# Results for crystals of four elements: elastic constant C33, elastic constant C12 and elastic constant C13

This table holds calculated elastic constant C33, elastic constant C12 and elastic constant C13 for 9 crystals of four elements. The calculations used SevenNet-l3i5 and were run in SevenNet.

\begin{tabular}{lrrr}
\hline
crystal & C33 (GPa) & C12 (GPa) & C13 (GPa) \\
\hline
V2Mn2SiGe (P4mm) & 404.1 & 115.8 & 95 \\
LuNbGe2O8 (I-4m2) & 414.5 & 79.9 & 125 \\
Cs2CdCl2F2 (I4/mmm) & 46.9 & 5.0 & 15 \\
Al3NiIrRu (P4mm) & 263.9 & 166.1 & 156 \\
K2ReCl2F4 (P4/mmm) & 35.4 & 27.0 & 9 \\
AlInCd3O6 (R3m) & 240.0 & 99.6 & 104 \\
Zr2V2SiGe (P4mm) & 240.0 & 151.0 & 83 \\
Fe3CoNiPt (P4mm) & 295.0 & 209.9 & 160 \\
LuAl2GaO6 (R3) & 285.4 & 153.2 & 100 \\
\hline
\end{tabular}

Where the elastic constant C12 is higher, the elastic constant C13 is mostly higher too. Against this trend, Zr2V2SiGe has an elastic constant C13 of 83 GPa, which is lower than the 125 GPa of LuNbGe2O8, although its elastic constant C12 of 151.0 GPa is higher than the 79.9 GPa of LuNbGe2O8. The highest elastic constant C13 in the table belongs to Fe3CoNiPt (160 GPa), the lowest to K2ReCl2F4 (9 GPa).

Whether each of these crystals can actually be made is not something these calculations show, and some exist only on paper.